**Ionisation energy, electron affinity and minimum direct gap across films that contain cadmium**

The table lists ionisation energy, electron affinity and minimum direct gap for 6 films that contain cadmium, calculated with LDA in CP2K. All structures had been relaxed with HSE06 before these calculations.

```
crystal,crystal structure,film,ionisation energy (eV),electron affinity (eV),minimum direct gap (eV)
Zn2Cd3Te3S2(11-20),R3m,4.3 Å,5.82,3.584,2.2
Cd2SiSnP4(100),I-4,11.5 Å,5.20,4.345,0.9
Mg2CdSeS2(100),Cmc2_1,18.5 Å,6.17,3.971,2.2
Cd3Hg2SeS4(100),I-4m2,8.3 Å,5.70,4.775,0.9
Mg2ZnCdO4(11-20),P3m1,8.3 Å,5.79,4.424,1.4
Zn4CdTeSe4(010),Imm2,4.1 Å,5.19,3.601,1.6
```

In most cases, the electron affinity decreases as the minimum direct gap increases. The trend does not hold for Mg2CdSeS2(100) and Zn4CdTeSe4(010). With 2.2 eV against 1.6 eV, the minimum direct gap of Mg2CdSeS2(100) is larger, while its electron affinity, 3.971 eV against 3.601 eV, is larger.